Mean nearest-neighbour distance and surface energy of films that contain cadmium

For 11 films that contain cadmium, the mean nearest-neighbour distance and surface energy were calculated with PET-OMat-S using UPET. The values are given below.

| crystal | crystal structure | film | mean nearest-neighbour distance (Å) | surface energy (J/m²) |
|---|---|---|---|---|
| Al5Cd2(100) | I4/mmm | 4.4 Å | 2.87 | 0.7 |
| CdPbAsP(010) | Cc | 12.9 Å | 2.62 | 0.4 |
| MgZn2CdS4(11-20) | P3m1 | 5.9 Å | 2.36 | 0.4 |
| MgCd2SeS2(11-20) | P3m1 | 8.4 Å | 2.49 | 0.4 |
| CdHgS2(11-20) | R3m | 6.3 Å | 2.50 | 0.3 |
| CdSb4(001) | P2_1/c | 9.1 Å | 2.87 | 0.3 |
| Cd5Se4S(100) | Imm2 | 8.7 Å | 2.59 | 0.3 |
| CdZnS2(11-20) | R3m | 4.0 Å | 2.33 | 0.3 |
| Be3CdSeS3(11-20) | R3m | 5.4 Å | 2.15 | 0.2 |
| Cd2TeSe(11-20) | R3m | 6.7 Å | 2.69 | 0.2 |
| CdTe(10-10) | wurtzite | 7.9 Å | 2.80 | 0.2 |

Within this table, mean nearest-neighbour distance cannot be predicted from surface energy in any evident way.